## Mean nearest-neighbour distance, density of states near the Fermi level and work function of films that contain tungsten

Below are the mean nearest-neighbour distance, density of states near the Fermi level and work function of 12 films that contain tungsten. Each value comes from an r2SCAN calculation carried out in VASP.

```
crystal         crystal structure    film  mean nearest-neighbour distance (Å)  DOS within 0.2 eV of the Fermi level (states/eV per atom)  work function (eV)
TaW(010)                     Cmme  11.5 Å                                 2.74                                                        0.8               4.929
NbWMo(010)                   Fmm2  11.3 Å                                 2.72                                                        0.7               4.596
IrW(001)                     Pmma  19.2 Å                                 2.72                                                        0.7               5.107
Ti2TaW3(11-20)               P3m1   6.7 Å                                 2.68                                                        1.2               4.756
Cs2WCl6(110)                Fm-3m   7.2 Å                                 2.63                                                        1.6               4.192
WMo5(100)                    C2/m  11.5 Å                                 2.62                                                        0.7               4.046
NbW2(10-10)             CdI2 type   7.8 Å                                 2.60                                                        0.8               4.289
WMo2(110)                  I4/mmm   4.4 Å                                 2.56                                                        0.9               4.489
TaW3Si8(001)                 C2/m  11.9 Å                                 2.55                                                        0.4               4.370
AlWMo(100)                   I4mm   6.5 Å                                 2.55                                                        0.6               3.912
RuWO4(100)                   Cmmm  13.5 Å                                 1.92                                                        0.6               5.852
WSiC2(11-20)                  R3m   4.6 Å                                 1.87                                                        0.4               4.620
```

Knowing the work function of one of these crystals tells us little about its mean nearest-neighbour distance.